Distance to the site's neighbours, density of states near the Fermi level and change in volume per atom in a set of point defects in crystals that contain lanthanum

We list 9 point defects in crystals that contain lanthanum in the table below. Each row shows the distance to the site's neighbours, density of states near the Fermi level and change in volume per atom of one crystal. These values were computed with PBEsol in VASP 6.6.1.

```
crystal   crystal structure                                              defect  mean distance to neighbours (Å)  DOS within 0.4 eV of the Fermi level (states/eV per atom)  change in volume (%)
LaAuSn               P6_3mc  16.7% Li, +1.2% biaxial strain in the (0001) plane                             3.05                                                       0.24                   0.0
KLaTa2O6             P4/mmm                           P-doped, cell of 30 atoms                             2.25                                                       0.30                   4.2
SrLaCuO4               I4mm                                                5% N                             2.14                                                       0.30                  -0.1
LaNiBN               P4/nmm                                               25% S                             1.92                                                       0.42                   6.3
LaFeO3                 R-3c                                              25% Cd                             2.58                                                       0.49                  -2.1
LaScAl4                Pmma                          Ga-doped, cell of 24 atoms                             2.72                                                       0.57                  -0.4
La5Bi3             P6_3/mcm                                            8.33% Sn                             3.49                                                       1.01                  -0.1
LaNi5                P6/mmm                                             16.7% K                             3.07                                                       1.13                   0.2
La                      hcp   6.25% Y, +0.8% biaxial strain in the (0001) plane                             3.67                                                       1.74                   0.1
```

Where the density of states near the Fermi level is higher, the distance to the site's neighbours is usually larger too. LaNiBN with 25% S and LaAuSn with 16.7% Li go against this tendency. The density of states near the Fermi level of LaNiBN with 25% S is higher, at 0.42 states/eV per atom against 0.24 states/eV per atom. Yet its distance to the site's neighbours is smaller, at 1.92 Å against 3.05 Å. Consider the 3 crystals that contain oxygen. Their distance to the site's neighbours has a mean of 2.32 Å. The other crystals have a mean distance to the site's neighbours of 2.99 Å.